**Computed volume per atom, Young's modulus and bulk modulus of selected crystals of space group Pm**

Listed below are the volume per atom, Young's modulus and bulk modulus of 9 crystals of space group Pm. All values were obtained from PET-OMAD-S calculations in UPET.

```
crystal	volume per atom (Å³)	Young's modulus (GPa)	bulk modulus (GPa)
Sc2ZnSnN4	13.770	126.44	137.72
AlIn3N4	14.119	164.68	144.66
ZrTiTa2Si4	15.379	249.99	165.26
Al5SbAsP3	22.440	92.03	71.24
AlGa3SbAs2P	23.415	87.46	62.92
GaInAsP	23.961	83.60	63.69
Al2In4AsP5	24.019	82.85	68.18
Zn3CdTe2Se2	26.569	56.44	51.59
Pb6Te2Se3S	29.554	59.09	46.70
```

The bulk modulus ranges from 46.70 GPa for Pb6Te2Se3S to 165.26 GPa for ZrTiTa2Si4. For most pairs of crystals in the table, the one with the higher bulk modulus also has the higher Young's modulus.

One deviation concerns Al2In4AsP5 and AlGa3SbAs2P: with 68.18 GPa against 62.92 GPa, Al2In4AsP5 has the higher bulk modulus, yet its Young's modulus, 82.85 GPa, is lower than the 87.46 GPa of AlGa3SbAs2P. A mean bulk modulus of 66.51 GPa is found for the 4 crystals that contain phosphorus, and one of 109.19 GPa for the rest.